Calculations with LAK, carried out in VASP, provide the minimum direct gaps of the 9 crystals of four elements listed in the table below. The calculations were performed on crystal structures that had first been relaxed with PBEsol. The column for the mean atomic mass is derived from the formula of each crystal rather than from the calculations.

\begin{tabular}{lrr}
\hline
crystal & mean atomic mass (u) & minimum direct gap (eV) \\
\hline
LiLa3Au2O6 (C2/m) & 76.1 & 3.284 \\
La2SnPbO6 (R-3) & 70.0 & 3.312 \\
NaHf2BiO6 (I-42m) & 68.5 & 3.023 \\
MgCdSeS (R3m) & 61.9 & 2.646 \\
ZrHfSn2O6 (P4/mmm) & 60.3 & 2.335 \\
AuSbTe2O8 (P2) & 58.5 & 1.157 \\
SrTiIn2O6 (R32) & 46.1 & 2.327 \\
KLaZr2O6 (Amm2) & 45.6 & 4.218 \\
Si6GeSnO16 (C2) & 25.7 & 4.644 \\
\hline
\end{tabular}

The mean atomic mass does not appear to follow the minimum direct gap in any consistent way across this set of crystals. Of the crystals in the table, Si6GeSnO16 has the largest minimum direct gap (4.644 eV) and AuSbTe2O8 the smallest (1.157 eV). Among the 3 crystals that contain lanthanum, the minimum direct gap averages 3.605 eV, whereas the remaining crystals average 2.689 eV.